# Point defects in crystals that contain nickel and their maximum shift of a host atom, outward shift of the neighbours and defect formation energy

Below are the maximum shift of a host atom, outward shift of the neighbours and defect formation energy of 18 point defects in crystals that contain nickel. All values were calculated with PET-OMat-S using UPET.

\begin{tabular}{lrrrrr}
\hline
crystal & crystal structure & defect & max. shift of a host atom (Å) & mean outward shift of neighbours (Å) & defect formation energy (eV) \\
\hline
Hf2TiNiSi8 & Pm & Si vacancy (next to 2 Ni and 2 Si), cell of 23 atoms & 0.5 & -0.179 & 0.644 \\
NiSe & R3m & Se-on-Ni antisite, cell of 30 atoms & 0.2 & 0.145 & 1.532 \\
NiPdAs & P-62m & Pd vacancy, cell of 26 atoms & 0.2 & -0.019 & 0.407 \\
Ni2AsP & C2/m & As-on-P antisite, cell of 32 atoms & 0.2 & 0.121 & 0.327 \\
MnInNi2 & Heusler & Ni vacancy, cell of 31 atoms & 0.1 & -0.068 & 0.541 \\
YNi2B2C & I4/mmm & B vacancy, cell of 29 atoms & 0.1 & -0.099 & 2.493 \\
MgNi3C & Pm-3m & C vacancy, cell of 34 atoms & 0.1 & -0.078 & -0.243 \\
Al4CoNiPt2 & Amm2 & Co-on-Al antisite (site 1 of 2), +1.5\% biaxial strain in the (001) plane, cell of 32 atoms & 0.1 & -0.011 & 1.436 \\
V3Co2NiSi3 & P3m1 & Si vacancy (next to 1 Co and 3 Ni), cell of 35 atoms & 0.1 & 0.069 & 3.752 \\
Hf2NiPtGe2 & P-4m2 & Ni-on-Pt antisite, cell of 24 atoms & 0.1 & -0.069 & 0.809 \\
NiCu9Pt2 & Cmmm & Cu vacancy (site 3 of 4), cell of 23 atoms & 0.1 & -0.022 & 1.348 \\
Fe3CoNi3Pt5 & P2/m & Pt-on-Ni antisite (next to 1 Co, 4 Fe and 7 Pt), cell of 24 atoms & 0.1 & 0.037 & 0.074 \\
NiMoP2 & P6\_3/mmc & Ni-on-Mo antisite, cell of 32 atoms & 0.1 & -0.050 & 1.746 \\
HfNiGe & half-Heusler & Ge vacancy, cell of 23 atoms & 0.1 & 0.052 & 4.156 \\
Ni2B & I4/mcm & B vacancy, cell of 23 atoms & 0.0 & 0.000 & 0.231 \\
Ti5Ni4P4 & I4/m & Ti vacancy (4-fold site), cell of 25 atoms & 0.0 & -0.001 & 2.718 \\
TaCo3Ni3Mo & Amm2 & Co-on-Mo antisite, cell of 32 atoms & 0.0 & -0.020 & 0.765 \\
FeCo4Ni3 & P-4m2 & Ni-on-Fe antisite, cell of 32 atoms & 0.0 & -0.005 & 0.210 \\
\hline
\end{tabular}

As far as this table goes, the outward shift of the neighbours and the defect formation energy look unrelated. At the top end of the outward shift of the neighbours column is the Se-on-Ni antisite in NiSe (0.145 Å), and at the bottom end is the Si vacancy in Hf2TiNiSi8 (-0.179 Å). Defects are taken as neutral throughout, and atoms are exchanged with the pure elements when computing their energies.